## Calculated maximum gap near the Fermi level and maximum atomic spin moment for a set of point defects in crystals that contain oxygen

This table gives calculated values of the maximum gap near the Fermi level and maximum atomic spin moment for 10 point defects in crystals that contain oxygen. The calculations used r2SCAN+rVV10 and were carried out in VASP. The atomic positions and cell shapes were taken from earlier relaxations carried out with PBE.

```
crystal   crystal structure                                                                         defect  max. gap near the Fermi level (eV)  max. spin moment of an atom (μB)
NaAlO2                 R-3m  Na-on-Al antisite, +1.2% biaxial strain in the (0001) plane, cell of 28 atoms                               5.211                              0.21
Li8HfO6                 R-3                                                                        8.33% N                               3.501                              0.55
ZrHfO4                P-4m2                                                   Zr vacancy, cell of 23 atoms                               3.028                              0.66
Y2Hf2O7               Fd-3m                                                     Bi-doped, cell of 44 atoms                               2.497                              0.16
Hf2TiVO8                 Pm                                                     Ta-doped, cell of 24 atoms                               2.233                              1.39
LiTaO3                 Cmcm                                            Ta-on-Li antisite, cell of 30 atoms                               2.174                              0.57
TiWBi2O8                 C2                                     Bi vacancy (site 1 of 2), cell of 23 atoms                               1.986                              0.46
Si3GeO8                P2/m                                                                        12.5% N                               1.823                              0.60
Y2SiGeO7                 Cm                                                     Cl-doped, cell of 33 atoms                               1.705                              0.30
MgZnCdO3               Imm2                                                     Cu-doped, cell of 30 atoms                               0.664                              0.65
```

Of all the entries, the Na-on-Al antisite in NaAlO2 shows the largest maximum gap near the Fermi level (5.211 eV), while Cu-doped MgZnCdO3 shows the smallest maximum gap near the Fermi level (0.664 eV). The maximum gap near the Fermi level does not follow the maximum atomic spin moment in any recognizable way across the crystals listed. The Zr vacancy in ZrHfO4 and Cu-doped MgZnCdO3 have nearly the same maximum atomic spin moment, 0.66 μB and 0.65 μB, yet their maximum gaps near the Fermi level differ clearly, at 3.028 eV and 0.664 eV.